We calculated the densities of 9 crystals of space group P-4m2 with HSE06, using the unnamed plane-wave code, and list them in the table. The mean atomic mass listed here follows from the formula and is not an outcome of the calculations.

\begin{tabular}{lrr}
\hline
crystal & density (g/cm³) & mean atomic mass (u) \\
\hline
MgCdTe2 & 4.7 & 97.98 \\
Nb6CoRh & 9.1 & 89.91 \\
Al3AgAs2Te2 & 4.6 & 74.23 \\
B2AsP & 4.2 & 31.88 \\
Zn2SeO & 5.6 & 56.43 \\
Ga2SbP & 5.0 & 73.05 \\
InCuSe2 & 5.6 & 84.08 \\
In2Ag2SnSb & 7.5 & 114.31 \\
TaAl2W5 & 15.4 & 144.26 \\
\hline
\end{tabular}

The mean atomic mass and the density largely go together: a higher mean atomic mass usually comes with a higher density. Not every pair fits, however. Compared with Zn2SeO, MgCdTe2 has the higher mean atomic mass, 97.98 u against 56.43 u, and still its density of 4.7 g/cm³ is lower than the 5.6 g/cm³ of Zn2SeO. That MgCdTe2 is less dense than Zn2SeO despite its heavier atoms is explained by its larger volume per atom, 34.53 Å³ compared with 16.63 Å³. Because density equals the mean atomic mass over the volume per atom, the extra room wins.